**Worked example: maximum atomic spin moment, change in volume per atom and distance to the site's neighbours of iron-doped crystals**

The table holds calculated maximum atomic spin moment, change in volume per atom and distance to the site's neighbours for 14 iron-doped crystals. The method was r2SCAN+rVV10, and the program was the unnamed code.

| crystal | crystal structure | defect | max. spin moment of an atom (μB) | change in volume (%) | mean distance to neighbours (Å) |
|---|---|---|---|---|---|
| InSe | P-6m2 | Fe-doped, cell of 32 atoms | 3.4 | -3.35 | 2.778 |
| Zr2AuIrSn2 | R3m | Fe-doped, cell of 24 atoms | 1.7 | -0.81 | 2.678 |
| MgTe | wurtzite | Fe-doped, cell of 48 atoms | 3.5 | -0.63 | 2.668 |
| Ru | hcp | Fe-doped, cell of 36 atoms | 2.8 | -0.27 | 2.663 |
| ZnTe | wurtzite | Fe-doped, cell of 36 atoms | 3.4 | -0.02 | 2.622 |
| ZrPtTeS3 | P3m1 | Fe-doped, cell of 24 atoms | 3.4 | -0.38 | 2.561 |
| Al2Pt | antifluorite | Fe-doped, cell of 48 atoms | 2.1 | -0.36 | 2.499 |
| ZnSe | zinc blende | Fe-doped, cell of 54 atoms | 3.4 | 0.02 | 2.439 |
| Al3Ga4As5P2 | R3m | Fe-doped, cell of 42 atoms | 3.6 | -0.05 | 2.411 |
| LiNbO3 | R3c | Fe-doped, cell of 40 atoms | 3.5 | 0.66 | 2.101 |
| Bi2SeO2 | I4/mmm | Fe-doped, cell of 25 atoms | 3.8 | -2.04 | 1.980 |
| Ge3N4 | P6_3/m | Fe-doped, cell of 42 atoms | 3.1 | 0.28 | 1.854 |
| Y2Si2O7 | P2_1/m | Fe-doped, cell of 44 atoms | 3.0 | 0.34 | 1.770 |
| HfSiO4 | I4_1/amd | Fe-doped, cell of 48 atoms | 3.0 | 1.10 | 1.753 |

The distance to the site's neighbours and the change in volume per atom mostly move in opposite ways. A crystal with a larger distance to the site's neighbours usually has a smaller change in volume per atom. Fe-doped ZnTe has a larger distance to the site's neighbours than Fe-doped Bi2SeO2 (2.622 Å against 1.980 Å). Yet its change in volume per atom is larger: -0.02 % against -2.04 %.